This data set contains 11 crystals that contain indium. For each, GPAW 26.7.0 with PBEsol provides the calculated formation energy, band gap and effective electron mass. These calculations do not show whether all of these crystals can be made, and some exist only on paper.

| crystal | structure | formation energy (eV/atom) | band gap (eV) | electron mass (mₑ) |
|---|---|---|---|---|
| Na5InSe2S2 | P2_1 | −1.00 | 1.7 | 0.234 |
| AlInS3 | Cc | −0.80 | 1.6 | 0.267 |
| InAsOF5 | C2/m | −1.97 | 1.3 | 0.484 |
| YSc2In2N5 | Cm | −1.10 | 1.2 | 0.459 |
| Al2InAs3 | Cm | −0.34 | 1.0 | 0.078 |
| In2AuCl3 | P-3m1 | −0.44 | 0.9 | 0.295 |
| ScInCu2S4 | P222_1 | −0.85 | 0.9 | 0.272 |
| AlIn3Hg2Te8 | C2 | −0.28 | 0.7 | 0.077 |
| Y3Sc2InN6 | Cm | −1.55 | 0.6 | 0.338 |
| AlIn3Cu4O8 | C2/m | −1.35 | 0.5 | 0.513 |
| Al3InSb2As2 | Fmm2 | −0.21 | 0.5 | 0.086 |

The formation energy and the effective electron mass tend to move in opposite directions: a higher formation energy usually comes with a smaller effective electron mass. In2AuCl3 breaks the pattern relative to Na5InSe2S2. Its formation energy is higher (−0.44 eV/atom against −1.00 eV/atom), while its effective electron mass is larger (0.295 mₑ against 0.234 mₑ). The effective electron mass ranges from 0.077 mₑ for AlIn3Hg2Te8 to 0.513 mₑ for AlIn3Cu4O8.